Consider the following 12 crystals of space group P4/mmm that contain platinum. Their volume per atom and density were calculated using VASP 6.6.1 at the PBE level, and the results are given in the table. The mean atomic mass listed here is fixed by the formula and is not part of the computed data.

```
crystal   volume per atom (Å³)  density (g/cm³)  mean atomic mass (u)
CoNi9Pt2                11.779            11.48                  81.4
Fe9NiPt2                12.608            10.44                  79.3
Mn2FePt                 13.006            11.52                  90.2
Co3Pt2W5                14.122            17.48                 148.6
AlPt                    14.757            12.49                 111.0
LiPdPt6                 15.017            17.75                 160.5
PdPtW6                  15.838            18.41                 175.6
TiPt                    15.923            12.67                 121.5
PtIrSi4                 15.932             8.68                  83.3
Pt6GeSn                 16.167            17.48                 170.2
In2Pt8As                16.755            16.81                 169.6
Au6PdPt                 17.257            17.84                 185.4
```

No crystal in the table exceeds the volume per atom of Au6PdPt, which is 17.257 Å³, and none falls below that of CoNi9Pt2, which is 11.779 Å³. Crystals with a higher mean atomic mass tend, on the whole, to have a larger volume per atom as well. Compare Co3Pt2W5 with PtIrSi4: Co3Pt2W5 has the higher mean atomic mass, 148.6 u as against 83.3 u, and yet its volume per atom (14.122 Å³) is smaller than that of PtIrSi4 (15.932 Å³).